The table lists the elastic constant C11 and minimum optical phonon frequency of 7 crystals of space group P-6m2, calculated with MACE-MPA-0 in MACE. The mean atomic mass was not a result of the calculations but followed from the chemical formula.

\begin{tabular}{lrrr}
\hline
crystal & C11 (GPa) & min. optical phonon at Γ (cm⁻¹) & mean atomic mass (u) \\
\hline
LiCo6B4 & 367.0 & 134 & 36.7 \\
TiNb4C2N3 & 546.3 & 72 & 48.6 \\
Y4P2Se3 & 85.0 & -29 & 72.7 \\
AlGaIn2Se6 & 77.8 & -82 & 80.0 \\
AlGaIn2S6 & 119.6 & -84 & 51.9 \\
GaPd4Ge & 179.5 & 14 & 94.7 \\
MnFe7 & 373.1 & 58 & 55.7 \\
\hline
\end{tabular}

The highest elastic constant C11 in the table was found for TiNb4C2N3, at 546.3 GPa, and the lowest for AlGaIn2Se6, at 77.8 GPa. The data showed a general tendency for the elastic constant C11 to be higher where the minimum optical phonon frequency was higher. The tendency did not hold for LiCo6B4 compared with TiNb4C2N3: with a higher minimum optical phonon frequency (134 cm⁻¹ against 72 cm⁻¹), LiCo6B4 had a lower elastic constant C11, 367.0 GPa against 546.3 GPa. A mean elastic constant C11 of 125.6 GPa was found for the 3 crystals that contain gallium, and one of 342.9 GPa for the rest.

The table reported imaginary phonon frequencies as negative numbers. Any such entry meant that the structure was not stable in the given form.